**Results for crystals that contain titanium: density of states near the Fermi level, density and volume per atom**

Each row of the table is one of 8 crystals that contain titanium. The columns give the density of states near the Fermi level, density and volume per atom. All entries were obtained with PBEsol in VASP 6.6.1.

| crystal | DOS within 0.2 eV of the Fermi level (states/eV per atom) | density (g/cm³) | volume per atom (Å³) |
|---|---|---|---|
| Ti4V2CN (P-3m1) | 1.14 | 5.230 | 12.68 |
| TiNbSi2 (Immm) | 0.49 | 5.510 | 14.84 |
| ScTi2BiO6 (R3) | 0.47 | 6.362 | 11.63 |
| Ti2MnAl2FeNi2 (P-4m2) | 0.55 | 6.438 | 12.18 |
| Ti2MoN3 (P-3m1) | 0.51 | 6.830 | 9.47 |
| TiAlNi4 (F-43m) | 0.87 | 7.236 | 11.84 |
| HfTi2NbN4 (P4mm) | 0.40 | 8.614 | 10.20 |
| HfTiC2 (P-6m2) | 0.13 | 9.476 | 10.97 |

- Where the density is higher, the volume per atom is mostly smaller.
- HfTiC2 does not fit this pattern when set beside Ti2MoN3. Its density is higher, 9.476 g/cm³ against 6.830 g/cm³. Its volume per atom is larger, 10.97 Å³ against 9.47 Å³.
- Despite a larger volume per atom, HfTiC2 has the higher density. This follows from its mean atomic mass of 62.6 u. The corresponding value for Ti2MoN3 is 39.0 u. The mass ratio exceeds the volume ratio.
- The mean volume per atom is 10.78 Å³ for the 3 crystals that contain nitrogen. For the rest it is 12.29 Å³.
- No crystal in the table exceeds the volume per atom of TiNbSi2, which is 14.84 Å³. None falls below that of Ti2MoN3, which is 9.47 Å³.